A table of elastic constant C13 and mean nearest-neighbour distance for crystals that contain rubidium

To get a feel for how such data can be read, we start from a table of 9 crystals that contain rubidium. Their elastic constant C13 and mean nearest-neighbour distance were calculated with MACE-MPA-0 in MACE.

| crystal | C13 (GPa) | mean nearest-neighbour distance (Å) |
|---|---|---|
| Rb4CuIrC4 (P-3m1) | 6.99 | 2.16 |
| RbKCu2O3 (R-3m) | -11.51 | 2.17 |
| Rb6BiAs (P4/mmm) | 11.38 | 3.78 |
| RbMnCuN2 (P-4m2) | 16.28 | 2.18 |
| Rb2KCr2AgO8 (P-3m1) | 14.27 | 1.99 |
| RbAg3O2 (P-3m1) | 4.37 | 2.34 |
| RbFe2Bi2 (I4/mmm) | 28.72 | 2.85 |
| Rb6IClO2 (P4/mmm) | 10.17 | 3.00 |
| RbLuAsI (R3m) | 9.19 | 3.06 |

It is worth checking whether the elastic constant C13 and the mean nearest-neighbour distance are related, but in this table there is no clear connection between them. Of all the crystals listed, RbFe2Bi2 has the highest elastic constant C13 (28.72 GPa) and RbKCu2O3 the lowest (-11.51 GPa). Among the crystals listed, 4 contain oxygen. Their elastic constant C13 averages 4.33 GPa, compared with 14.51 GPa for the others.